This table gives substitution energy and distance to the site's neighbours for 14 aluminium-doped crystals. None of these values are measured. They come from PET-MAD-S 1.6+D3(BJ) calculations carried out in UPET.

```json
[
  {"crystal": "Y2ScInN4", "crystal structure": "R3m", "defect": "Al-doped, cell of 32 atoms", "substitution energy (eV)": -1.7, "mean distance to neighbours (Å)": 2.21},
  {"crystal": "GaIn4Sb3As2", "crystal structure": "Cm", "defect": "Al-doped, cell of 30 atoms", "substitution energy (eV)": -0.2, "mean distance to neighbours (Å)": 2.60},
  {"crystal": "Sn4Se3S5", "crystal structure": "P3m1", "defect": "Al-doped, cell of 36 atoms", "substitution energy (eV)": -0.7, "mean distance to neighbours (Å)": 2.47},
  {"crystal": "GaIn3Te2Se2", "crystal structure": "P3m1", "defect": "Al-doped, cell of 32 atoms", "substitution energy (eV)": -0.1, "mean distance to neighbours (Å)": 2.53},
  {"crystal": "C", "crystal structure": "diamond", "defect": "Al-doped, cell of 54 atoms", "substitution energy (eV)": 7.3, "mean distance to neighbours (Å)": 1.76},
  {"crystal": "In4TeSe2S", "crystal structure": "P3m1", "defect": "Al-doped, cell of 32 atoms", "substitution energy (eV)": -0.2, "mean distance to neighbours (Å)": 2.52},
  {"crystal": "ZnHg2Te3", "crystal structure": "C2", "defect": "Al-doped, cell of 24 atoms", "substitution energy (eV)": -0.1, "mean distance to neighbours (Å)": 2.65},
  {"crystal": "HfSn3SeS7", "crystal structure": "Pm", "defect": "Al-doped, cell of 24 atoms", "substitution energy (eV)": -0.7, "mean distance to neighbours (Å)": 2.47},
  {"crystal": "Si5GeN8", "crystal structure": "I-4", "defect": "Al-doped, cell of 28 atoms", "substitution energy (eV)": 0.8, "mean distance to neighbours (Å)": 1.85},
  {"crystal": "GaAs", "crystal structure": "zinc blende", "defect": "Al-doped, cell of 32 atoms", "substitution energy (eV)": -0.3, "mean distance to neighbours (Å)": 2.44},
  {"crystal": "Zn3Cd3TeS5", "crystal structure": "P3m1", "defect": "Al-doped, cell of 36 atoms", "substitution energy (eV)": 0.3, "mean distance to neighbours (Å)": 2.33},
  {"crystal": "Zn5HgSe3S3", "crystal structure": "P3m1", "defect": "Al-doped, cell of 36 atoms", "substitution energy (eV)": -0.1, "mean distance to neighbours (Å)": 2.40},
  {"crystal": "CdSnSb2", "crystal structure": "I-42d", "defect": "Al-doped, +0.75% biaxial strain in the (001) plane, cell of 32 atoms", "substitution energy (eV)": 0.1, "mean distance to neighbours (Å)": 2.71},
  {"crystal": "Ga3AgAs2Se2", "crystal structure": "P-4m2", "defect": "Al-doped, cell of 32 atoms", "substitution energy (eV)": -0.5, "mean distance to neighbours (Å)": 2.43}
]
```

The distance to the site's neighbours is largest for Al-doped CdSnSb2 (2.71 Å) and smallest for Al-doped C (1.76 Å). Knowing the substitution energy of a crystal in this table tells you little about its distance to the site's neighbours.

The defects are neutral, and their energies are for atoms exchanged with the pure elements.